**Density, formation energy and volume per atom for a set of crystals that contain lithium**

This table gives calculated values of the density, formation energy and volume per atom for 13 crystals that contain lithium. The calculations used SevenNet-l3i5 as implemented in SevenNet. The column for mean atomic mass is derived from the formula rather than from the calculations.

```
crystal        structure  density (g/cm³)  formation energy (eV/atom)  mean atomic mass (u)  volume per atom (Å³)
NaLiO2              P3m1             2.34                       −1.16                    15                10.979
Li4Ti2SiPbO10      P-4m2             4.10                       −2.30                    29                11.675
LiTi2BiO6         P4/mmm             5.76                       −2.35                    41                11.747
LiTa2AgO6             R3             8.00                       −2.33                    57                11.889
LiCu3             I4/mmm             6.86                       −0.05                    49                11.949
BaLiBiTeO6         F-43m             7.30                       −1.59                    58                13.128
Li12AgHg3          Pm-3m             4.69                       −0.25                    50                17.533
LiSn                P2/m             5.00                       −0.33                    63                20.848
NaLiY2S4              Cm             3.21                       −1.83                    42                21.722
Li2TaNbSe6            R3             5.59                       −0.77                    76                22.611
LiCuI2            P4/mmm             5.36                       −0.64                    81                25.095
KNaLi2Te2           Pmma             3.27                       −1.04                    55                28.009
NaLiTe2             P3m1             4.14                       −0.68                    71                28.596
```

The volume per atom generally follows the mean atomic mass. A higher mean atomic mass usually comes with a larger volume per atom, though not in every case. The trend does not hold everywhere. Compared with NaLiY2S4, LiTa2AgO6 has a higher mean atomic mass (57 u against 42 u), but its volume per atom is smaller (11.889 Å³ against 21.722 Å³). Among these crystals, the volume per atom is largest for NaLiTe2 and smallest for NaLiO2, at 28.596 Å³ and 10.979 Å³ respectively.